## Calculated band gap, effective electron mass, density and mean nearest-neighbour distance of crystals of space group Cm

For 9 crystals of space group Cm, the band gap, effective electron mass, density and mean nearest-neighbour distance were calculated with PBE, using VASP, and the results are collected in the following table.

```
crystal      band gap (eV)  electron mass (mₑ)  density (g/cm³)  mean nearest-neighbour distance (Å)
Mg6Te3Se2S           1.833                 0.2            3.346                                 2.62
MnCd5Te4Se2          0.453                 0.1            5.362                                 2.70
ZnPb2Se2S            1.086                 0.3            6.460                                 2.57
Zn6TeS5              0.754                 0.1            4.352                                 2.38
Zr2Si2SO7            2.830                 1.9            4.159                                 1.76
ZrHf2SiS8            1.139                 0.6            4.281                                 2.37
Al2Ga2SiO8           3.162                 0.4            4.312                                 1.81
GdGa2InO6            1.594                 0.3            6.484                                 1.97
YSc3Al2N6            0.613                 0.3            4.338                                 2.06
```

Averaged over the 3 crystals that contain silicon, the effective electron mass comes to 1.0 mₑ, against 0.2 mₑ for the crystals that do not. A tendency can be seen in the table: where the mean nearest-neighbour distance is larger, the effective electron mass is usually smaller. The trend does not hold for ZrHf2SiS8 and GdGa2InO6: although ZrHf2SiS8 has the larger mean nearest-neighbour distance of the two (2.37 Å against 1.97 Å), its effective electron mass of 0.6 mₑ is larger than the 0.3 mₑ of GdGa2InO6.